## Calculated electron affinity, band gap and ionisation energy of films that contain selenium

The table below collects the electron affinity, band gap and ionisation energy of 20 films that contain selenium, all of which were calculated with HSE06@PBE in GPAW. The calculations start from crystal structures that had already been relaxed with r2SCAN.

| crystal | crystal structure | film | electron affinity (eV) | band gap (eV) | ionisation energy (eV) |
|---|---|---|---|---|---|
| Li2Se(111) | antifluorite | 17.4 Å | 1.13 | 3.99 | 5.12 |
| Na4SeS(101) | P4/mmm | 15.3 Å | 1.56 | 3.11 | 4.67 |
| Sr2SeS(110) | P4/mmm | 12.4 Å | 1.80 | 3.43 | 5.22 |
| NaLuSeS(110) | I4_1md | 11.9 Å | 2.36 | 3.20 | 5.56 |
| BeSe(110) | zinc blende | 3.7 Å | 2.46 | 4.47 | 6.93 |
| Zn3Te2Se(11-20) | P3m1 | 8.5 Å | 3.31 | 2.56 | 5.87 |
| ZnSe(110) | zinc blende | 10.0 Å | 3.58 | 2.76 | 6.34 |
| BaSe2(010) | C2/c | 4.8 Å | 3.59 | 2.22 | 5.81 |
| ZnCdTeSe(11-20) | R3m | 6.5 Å | 3.65 | 2.31 | 5.96 |
| MgCd2Te2Se(010) | Cm | 11.2 Å | 3.67 | 2.39 | 6.06 |
| Mg3HgSe2S2(11-20) | P3m1 | 8.3 Å | 3.70 | 2.95 | 6.65 |
| ZnCdSe2(11-20) | P3m1 | 8.2 Å | 3.83 | 2.61 | 6.44 |
| LiInSe2(010) | Pna2_1 | 8.4 Å | 3.84 | 2.79 | 6.63 |
| GaAgSe2(110) | I-42d | 6.3 Å | 3.94 | 2.45 | 6.39 |
| Cs2SeBr6(111) | Fm-3m | 18.5 Å | 3.99 | 2.78 | 6.77 |
| RuSe2(001) | Pa-3 | 6.0 Å | 4.10 | 1.34 | 5.44 |
| Cd2SeS(100) | Pmn2_1 | 8.4 Å | 4.14 | 2.32 | 6.46 |
| Cd2TeSe(110) | Pmn2_1 | 8.0 Å | 4.19 | 1.73 | 5.91 |
| AlInTl2Se4(100) | I-42m | 8.0 Å | 4.72 | 1.65 | 6.37 |
| SnSeS(110) | Imma | 10.6 Å | 5.02 | 1.36 | 6.38 |

The electron affinity and the band gap tend to run in opposite directions here: a larger electron affinity usually goes together with a smaller band gap. An exception can be seen in Cs2SeBr6(111) compared with BaSe2(010), since Cs2SeBr6(111) has a larger electron affinity (3.99 eV as opposed to 3.59 eV) but a larger band gap (2.78 eV as opposed to 2.22 eV). Of all the crystals listed, BeSe(110) shows the largest band gap (4.47 eV), while the smallest band gap belongs to RuSe2(001) (1.34 eV).